**Worked example: density and volume per atom for crystals that contain indium**

The density and volume per atom of 16 crystals that contain indium are given below. These values come from calculations with PET-OMat-S in UPET 0.3.1. The mean atomic masses require no calculation. They are taken from the formulas.

\begin{tabular}{lrrr}
\hline
crystal & mean atomic mass (u) & density (g/cm³) & volume per atom (Å³) \\
\hline
InCuAu2Sn4 (P2/m) & 131 & 8.9 & 24.306 \\
LaInRh2Sb (I4mm) & 116 & 8.6 & 22.480 \\
InPd (CsCl type) & 111 & 10.2 & 18.093 \\
Ti2InW (P4/mmm) & 99 & 9.2 & 17.731 \\
InSe (rock salt) & 97 & 6.2 & 26.048 \\
InPd5P (P4/mmm) & 97 & 10.1 & 15.909 \\
Ga2InBSb4 (P3m1) & 94 & 5.5 & 28.509 \\
AlIn5Ni2 (P2/m) & 90 & 7.1 & 20.943 \\
InP (R-3m) & 73 & 4.5 & 26.650 \\
Al5In3As8 (Cm) & 67 & 4.4 & 25.611 \\
V2InC (P6\_3/mmc) & 57 & 7.0 & 13.491 \\
InCl3 (R-3c) & 55 & 3.5 & 26.076 \\
Al2GaInSe2S4 (Pm) & 52 & 3.4 & 25.436 \\
InP3 (R-3m) & 52 & 4.2 & 20.579 \\
Sc3AlIn2N6 (Cm) & 40 & 5.7 & 11.552 \\
AlGa2InO6 (R3) & 38 & 6.0 & 10.422 \\
\hline
\end{tabular}

The density and the mean atomic mass go roughly hand in hand here. A higher density generally comes with a higher mean atomic mass. An example against the trend is V2InC compared with Ga2InBSb4. With 7.0 g/cm³ against 5.5 g/cm³, V2InC has the higher density. Its mean atomic mass, however, is lower: 57 u against 94 u.

Here Ga2InBSb4 has heavier atoms than V2InC. One might therefore expect Ga2InBSb4 to be denser. But its atoms occupy 28.509 Å³ each, against 13.491 Å³ for V2InC. The extra volume more than offsets the extra mass. Likewise, AlGa2InO6 does not follow the tendency when set beside Al5In3As8. Its density of 6.0 g/cm³ is higher than the 4.4 g/cm³ of Al5In3As8. Its mean atomic mass of 38 u is nevertheless lower than the 67 u of Al5In3As8. The atoms of Al5In3As8 take up more room, 25.611 Å³ per atom against 10.422 Å³ for AlGa2InO6. This is why Al5In3As8 is the less dense crystal. Its heavier atoms are not enough to change that. Density depends only on mass and volume per atom.